We calculated the ionisation energy and minimum direct gap of 9 films that contain germanium. The method was LDA, and the runs were done in GPAW 26.7.0. One point on the geometry. The structures come from an earlier relaxation with r2SCAN.

```
crystal            crystal structure              film  ionisation energy (eV)  minimum direct gap (eV)
GeSn2Te2Se(11-20)               P3m1             8.5 Å                    4.90                     0.95
MgGeO2(001)                     Pnma             5.0 Å                    6.18                     3.41
ZrGeO4(001)                   I4_1/a             7.9 Å                    7.81                     3.70
SiGe(110)                zinc blende   9.9 Å, H-capped                    4.49                     1.08
Si3Ge4C(11-20)                  P3m1             3.7 Å                    4.98                     0.83
Si6GeC(010)                       Cm             3.7 Å                    5.12                     0.84
Si3Ge(010)                    Pmc2_1  20.1 Å, H-capped                    4.42                     0.47
Al4GeO8(001)                    C2/m             7.6 Å                    6.88                     1.86
SiGe2(100)                      C2/m   5.9 Å, H-capped                    4.57                     1.52
```

Put the ionisation energy next to the minimum direct gap. Where the ionisation energy is higher, the minimum direct gap is mostly larger as well. Not every pair follows this. For Si3Ge4C(11-20), the ionisation energy is 4.98 eV, above the 4.49 eV of SiGe(110). But the minimum direct gap of Si3Ge4C(11-20) is 0.83 eV, which is smaller than the 1.08 eV of SiGe(110). Here is another exception. Si6GeC(010) has the higher ionisation energy, 5.12 eV against 4.57 eV for SiGe2(100). Still, its minimum direct gap is smaller: 0.84 eV against 1.52 eV. ZrGeO4(001) has the largest minimum direct gap here, 3.70 eV. Si3Ge(010) has the smallest, 0.47 eV.